Values of bulk modulus and Poisson's ratio calculated for crystals that contain platinum

The 8 crystals that contain platinum in the table were treated with PET-MAD-S 1.6 in UPET, and their bulk modulus and Poisson's ratio are given as calculated.

| crystal | bulk modulus (GPa) | Poisson's ratio |
|---|---|---|
| La3Ga2InPt3 (Amm2) | 80 | 0.3330 |
| PtWGe2 (Heusler) | 208 | 0.3481 |
| PtPb4 (Ccce) | 39 | 0.3468 |
| BaPt2 (cubic Laves) | 111 | 0.3395 |
| Ag3Pt (I4/mmm) | 113 | 0.3643 |
| NbPtMo2 (P4_2/mmc) | 207 | 0.3521 |
| PtSnTe4 (Imma) | 27 | 0.2534 |
| Pt2BiN3 (P2_1) | 93 | 0.3319 |

Ordered by Poisson's ratio, the crystals fall roughly into the same order of bulk modulus. One departure from this trend concerns PtPb4 and Pt2BiN3. Although the Poisson's ratio of PtPb4 is higher (0.3468 versus 0.3319), its bulk modulus is lower (39 GPa versus 93 GPa). Ag3Pt and PtWGe2 also break the trend: the Poisson's ratio of Ag3Pt is higher, at 0.3643 compared with 0.3481, yet its bulk modulus is lower, at 113 GPa compared with 208 GPa.